The following table covers 8 films that contain gallium. Their ionisation energy and band gap are not measured values but results of HSE06@PBE calculations that I carried out with GPAW. All structures had first been relaxed using PBE.

| crystal | crystal structure | film | ionisation energy (eV) | band gap (eV) |
|---|---|---|---|---|
| AlGa2Sb3(100) | Imm2 | 8.8 Å | 4.923 | 1.244 |
| AlGaSbP(11-20) | R3m | 8.3 Å | 5.294 | 1.504 |
| GaAs(110) | – | 10 Å, As at the surface | 5.309 | 1.425 |
| AlGa2AsP2(11-20) | P3m1 | 7.9 Å | 5.777 | 1.916 |
| Ga3InP4(11-20) | P3m1 | 7.9 Å | 5.897 | 2.386 |
| Ga2SeS2(100) | Imm2 | 5.6 Å | 6.647 | 2.690 |
| AlGaS3(100) | C2/m | 15.1 Å | 6.922 | 2.582 |
| Ga2Ge2O7(001) | C2/c | 13.9 Å | 8.737 | 4.444 |

As a tendency, the ionisation energy and the band gap rise together: the crystals whose ionisation energy is higher are mostly those whose band gap is larger. The tendency does not hold for GaAs(110) and AlGaSbP(11-20). The ionisation energy is 5.309 eV for GaAs(110) and 5.294 eV for AlGaSbP(11-20), so it is higher for GaAs(110), whereas the band gap of GaAs(110) (1.425 eV) is smaller than that of AlGaSbP(11-20) (1.504 eV).